# Density, band gap and mean nearest-neighbour distance of crystals that contain rubidium

Using Quantum ESPRESSO at the PBEsol level, we have calculated the density, band gap and mean nearest-neighbour distance of 11 crystals that contain rubidium, and the table below sets them side by side. Unlike the other columns, the mean atomic mass is not calculated but simply read off from the formula.

```
crystal            structure  density (g/cm³)  band gap (eV)  mean atomic mass (u)  mean nearest-neighbour distance (Å)
RbAlF4                P4/mbm             3.77           7.00                    31                                1.987
CsRbSCl6               F-43m             3.07           2.21                    51                                2.589
Rb4Sb3Br3                 Cm             3.37           0.00                    95                                3.113
RbBi2            cubic Laves             7.71           0.00                   168                                3.565
RbMnTe2                I-4m2             4.94           0.00                    99                                2.881
CsRbGeI5Br              Imm2             4.79           0.00                   112                                2.961
Rb4NCl                  C2/m             2.37           0.00                    65                                2.883
RbSbO3      cubic perovskite             6.40           0.00                    51                                2.190
CsRbPb2Cl6            P4/mmm             3.98           1.83                    85                                3.031
CsRbPdCl6              F-43m             3.55           1.28                    60                                2.594
RbAuCl4               P2_1/c             3.92           1.41                    71                                2.459
```

The mean nearest-neighbour distance ranges from 1.987 Å for RbAlF4 up to 3.565 Å for RbBi2. The table suggests that the mean nearest-neighbour distance generally follows the mean atomic mass: crystals whose mean atomic mass is higher mostly have a mean nearest-neighbour distance that is larger too. The tendency does not hold for RbMnTe2 and CsRbPb2Cl6. With a higher mean atomic mass (99 u against 85 u), RbMnTe2 still has a smaller mean nearest-neighbour distance (2.881 Å against 3.031 Å). We should keep in mind that PBEsol tends to give band gaps smaller than those found by measurement.